**Volume per atom, elastic constant C11 and minimum direct gap of crystals of space group P-42m**

What follows are the calculated volume per atom, elastic constant C11 and minimum direct gap of 19 crystals of space group P-42m. The method was PBEsol, and the program was VASP.

| crystal | volume per atom (Å³) | C11 (GPa) | minimum direct gap (eV) |
|---|---|---|---|
| AlGa2InP4 | 21.43 | 118.4 | 1.4 |
| Na2HgI4 | 42.09 | 14.2 | 1.9 |
| ScGaB2N4 | 8.91 | 315.2 | 2.5 |
| Al4SbAs2P | 23.75 | 103.6 | 0.5 |
| AlGaB2As4 | 17.93 | 149.5 | 0.6 |
| AlGaIn2N4 | 13.04 | 219.8 | 0.8 |
| YAl2InN4 | 13.29 | 197.2 | 1.8 |
| Cd4TeSe2S | 28.74 | 63.4 | 0.4 |
| Cu2HgI4 | 32.11 | 32.9 | 0.4 |
| Al2HgTe4 | 31.70 | 50.1 | 0.9 |
| ScAl2InN4 | 12.50 | 214.6 | 2.6 |
| AlGaIn2As4 | 25.37 | 92.2 | 0.2 |
| Al2GaInP4 | 21.50 | 121.0 | 1.5 |
| AlGaB2N4 | 8.20 | 407.2 | 3.2 |
| Al2GaInN4 | 11.83 | 254.4 | 1.9 |
| Zr3HfO8 | 11.02 | 476.7 | 4.2 |
| AlGa2BN4 | 9.57 | 357.1 | 2.9 |
| Al4SbAsP2 | 23.09 | 108.3 | 0.5 |
| ScGa2InN4 | 13.03 | 201.5 | 1.8 |

There is a clear tendency here. The elastic constant C11 is usually lower when the volume per atom is larger. Zr3HfO8 and ScGaB2N4 break the pattern. The volume per atom of Zr3HfO8, 11.02 Å³, is larger than the 8.91 Å³ of ScGaB2N4. Even so, its elastic constant C11 is higher: 476.7 GPa against 315.2 GPa. At the top of the elastic constant C11 scale sits Zr3HfO8, with 476.7 GPa. At the bottom sits Na2HgI4, with 14.2 GPa.